**Survey of crystals that contain carbon: volume per atom, minimum direct gap and effective electron mass**

The table lists the volume per atom, minimum direct gap and effective electron mass of 6 crystals that contain carbon, all calculated with RPBE in VASP.

```
crystal,structure,volume per atom (Å³),minimum direct gap (eV),electron mass (mₑ)
SiC,zinc blende,10.6,4.51,0.29
SnC2O6,C222,12.6,2.04,0.60
GeC,R-3m,12.9,1.54,0.32
TaGaC2,P6_3mc,13.9,1.36,0.43
ZrSiC2,P3m1,13.7,0.85,0.58
ScZnAlC2,P-4m2,13.9,0.68,0.21
```

Crystals with a larger minimum direct gap mostly have a smaller volume per atom. Compare TaGaC2 with ZrSiC2: a larger minimum direct gap for TaGaC2 (1.36 eV against 0.85 eV) comes with a larger volume per atom (13.9 Å³ against 13.7 Å³).